Below are calculated values of the band gap and effective hole mass for 9 crystals that contain tantalum, obtained with PBE in CP2K. We took structures that had already been relaxed with r2SCAN. The mean atomic mass is not a result of the calculations but follows directly from the formula. Calculations of this kind do not show whether all of these crystals can be made, and some of them exist only on paper.

```
crystal       structure  mean atomic mass (u)  band gap (eV)  hole mass (mₑ)
LaTaO4            P-4m2                    64          2.068            6.99
YTaO4             P-4m2                    56          2.454            1.35
TaNb5O15             P1                    42          2.632            1.98
TaNbAl2O8          Pnc2                    38          2.953            1.46
La3Y3TaNbO14         P1                    54          3.215            1.95
Lu2TaNbO8            P2                    63          3.532            1.78
LuYTaNbO8            P2                    55          3.541            1.80
La3Y3Ta2O14          Pm                    58          3.634            1.94
YHf2TaO8            I-4                    63          3.920            1.84
```

At one end of the range sits LaTaO4, whose effective hole mass is 6.99 mₑ, and at the other end sits YTaO4, with 1.35 mₑ. No consistent trend links the mean atomic mass to the effective hole mass in these data.